Mean nearest-neighbour distance and density of states near the Fermi level for a set of films with (010) faces

For 13 films with (010) faces, the mean nearest-neighbour distance and density of states near the Fermi level were calculated with PBEsol, using the unnamed plane-wave code, and are collected in the table below.

| crystal | crystal structure | film | mean nearest-neighbour distance (Å) | DOS within 0.2 eV of the Fermi level (states/eV per atom) |
|---|---|---|---|---|
| WMo(010) | Imma | 6.7 Å | 2.6584 | 0.952 |
| AgAu2Pt3(010) | Amm2 | 4.2 Å | 2.6479 | 1.223 |
| TiSi(010) | Cmmm | 12.3 Å | 2.6237 | 0.695 |
| MnW(010) | Cmm2 | 8.5 Å | 2.5031 | 1.095 |
| NiCu2(010) | – | 11 Å, Cu at the surface | 2.4579 | 0.782 |
| TiVSi4(010) | Amm2 | 6.9 Å | 2.4403 | 0.525 |
| Al5Ni2Cu3(010) | Cm | 4.0 Å | 2.4129 | 0.499 |
| NiPt3Si4(010) | P2_1/m | 8.8 Å | 2.3303 | 0.373 |
| TaNbC2(010) | C2/m | 6.3 Å | 2.1167 | 0.421 |
| Si7C(010) | Cm | 5.4 Å | 2.0860 | 0.214 |
| Ti3NbCN3(010) | Cm | 4.5 Å | 2.0582 | 0.485 |
| HfVO4(010) | Cmmm | 13.2 Å | 1.9198 | 0.508 |
| SiC3N4(010) | – | 11 Å, Si at the surface | 1.4504 | 0.218 |

On the whole, the mean nearest-neighbour distance and the density of states near the Fermi level rise together: where the mean nearest-neighbour distance is larger, the density of states near the Fermi level is mostly higher too. An exception can be seen in NiPt3Si4(010) and HfVO4(010). With a mean nearest-neighbour distance of 2.3303 Å against 1.9198 Å, NiPt3Si4(010) has the larger mean nearest-neighbour distance, and still its density of states near the Fermi level is lower: 0.373 states/eV per atom against 0.508 states/eV per atom for HfVO4(010).